For 9 crystals of space group P-4, the volume per atom, formation energy and density given below were computed with SevenNet at the SevenNet-0 level.

```
crystal         volume per atom (Å³)  formation energy (eV/atom)  density (g/cm³)
Ti3SnO8                        24.63                     -2.6353            2.193
Si6GeCO16                      14.04                     -2.4338            2.508
Mg5Cd3S8                       24.21                     -1.1246            3.066
NaI3O8                         17.34                     -0.6446            4.242
NaLiI6O16                      16.58                     -0.6425            4.372
LiI3O8                         15.83                     -0.6415            4.507
InCuSeS                        23.47                     -0.4659            5.120
La3Sc2Al2BiO12                 12.19                     -3.1195            6.550
LaSc2Al2Bi3O12                 12.13                     -2.4984            7.542
```

The density generally runs counter to the volume per atom, being lower in crystals whose volume per atom is larger. One departure from the trend concerns InCuSeS and Si6GeCO16: the volume per atom of InCuSeS is larger (23.47 Å³ versus 14.04 Å³), yet its density (5.120 g/cm³) is higher than that of Si6GeCO16 (2.508 g/cm³).

For InCuSeS the mean atomic mass is 72.35 u, whereas for Si6GeCO16 it is 21.21 u. This difference outweighs the larger volume per atom of InCuSeS, which is consequently the denser crystal. Among the crystals considered, Ti3SnO8 has the largest volume per atom (24.63 Å³), while LaSc2Al2Bi3O12 has the smallest (12.13 Å³).